## Computed density and lattice parameter a for crystals with the fcc structure

For 10 crystals with the fcc structure, I ran RPBE calculations in VASP and collected the density and lattice parameter a in the table below.

```
crystal  density (g/cm³)  a (Å)
Rb                  1.40   7.39
B                   3.01   2.88
V                   5.93   3.85
Sb                  7.23   4.82
Ce                  8.19   4.84
Cu                  8.47   3.68
Fe                  8.86   3.47
Ag                  9.62   4.21
Pb                 10.38   5.10
Rh                 11.95   3.85
```

In this table the density and the lattice parameter a show no clear relation.